# Results for crystals of two elements: Fermi velocity and degree of spin polarisation near the Fermi level

We calculated the Fermi velocity and degree of spin polarisation near the Fermi level of 15 crystals of two elements with r2SCAN, using GPAW 26.7.0, and collect the results here. All calculations start from structures relaxed with PBEsol. The mean atomic mass is included for reference and follows from the formula, not from any calculation.

```
crystal    structure  mean Fermi velocity (×10⁵ m/s)  degree of spin polarisation (%)  mean atomic mass (u)
NiO      zinc blende                           2.059                            100.0                    37
CoO        rock salt                           0.975                             98.5                    37
Mn3Si          Fm-3m                           3.021                             87.8                    48
AlFe       CsCl type                           3.238                             82.4                    41
Ni2Pd          P-3m1                           3.267                             73.5                    75
Co3Ag          P-6m2                           3.263                             67.8                    71
NiCu          P4/nmm                           3.462                             62.4                    61
FePt          P4/mmm                           5.873                             49.8                   125
HfV          WC type                           2.499                             45.8                   115
Fe3Sb     Cu3Au type                           4.922                             33.8                    72
CoGe       CsCl type                           8.122                             32.5                    66
Ru3Si          Fm-3m                           2.805                             28.0                    83
CuIr       CsCl type                           4.829                             18.3                   128
NiRh2          P-3m1                           3.925                              6.6                    88
TiIn       CsCl type                           2.768                              4.2                    81
```

In general, crystals with a higher mean atomic mass have a lower degree of spin polarisation near the Fermi level, although the relation is only approximate. One exception is FePt, with a mean atomic mass of 125 u and a degree of spin polarisation near the Fermi level of 49.8 %, compared with TiIn, with a mean atomic mass of 81 u and a degree of spin polarisation near the Fermi level of 4.2 %. Its mean atomic mass is higher, but its degree of spin polarisation near the Fermi level is higher. The degree of spin polarisation near the Fermi level spans from 4.2 % for TiIn to 100.0 % for NiO.